We calculated the mean nearest-neighbour distance, formation energy and Fermi velocity of 14 crystals of two elements. The method was r2SCAN, and the program was VASP. The mean atomic mass comes from the formula alone, not from the calculations.

| crystal | structure | mean nearest-neighbour distance (Å) | mean atomic mass (u) | formation energy (eV/atom) | mean Fermi velocity (×10⁵ m/s) |
|---|---|---|---|---|---|
| Ni3Pd | Fm-3m | 2.4883 | 70.6 | 0.133 | 3.6 |
| TiGe | NiAs type | 2.6213 | 60.2 | -0.491 | 3.8 |
| PtRu3 | Imm2 | 2.6548 | 124.6 | 0.060 | 4.0 |
| In2Co | P4/mmm | 2.6595 | 96.2 | 0.035 | 5.0 |
| GaMo3 | Cmmm | 2.6859 | 89.4 | 0.003 | 5.6 |
| SrSi2 | CdI2 type | 2.6730 | 47.9 | -0.417 | 6.5 |
| YB2 | P6/mmm | 2.1749 | 36.8 | -0.643 | 6.5 |
| Ag2P | P6/mmm | 2.7258 | 82.2 | 0.455 | 7.8 |
| AgPt | R-3m | 2.7924 | 151.5 | -0.084 | 8.9 |
| LuS | rock salt | 2.6868 | 103.5 | -2.131 | 9.6 |
| SnBi | R-3m | 3.4461 | 163.8 | 0.272 | 12.4 |
| InCu | R-3m | 2.7670 | 89.2 | 0.170 | 12.5 |
| MgIn3 | Cu3Au type | 3.2460 | 92.2 | -0.063 | 13.6 |
| CdAu3 | Fm-3m | 2.8714 | 175.8 | -0.116 | 14.6 |

The table shows a trend. When the Fermi velocity is higher, the mean nearest-neighbour distance is mostly larger too. PtRu3 and YB2 are a counterexample. With 6.5 ×10⁵ m/s against 4.0 ×10⁵ m/s, YB2 has the higher Fermi velocity. But its mean nearest-neighbour distance is smaller: 2.1749 Å, against 2.6548 Å for PtRu3. The Fermi velocity is highest for CdAu3 (14.6 ×10⁵ m/s) and lowest for Ni3Pd (3.6 ×10⁵ m/s).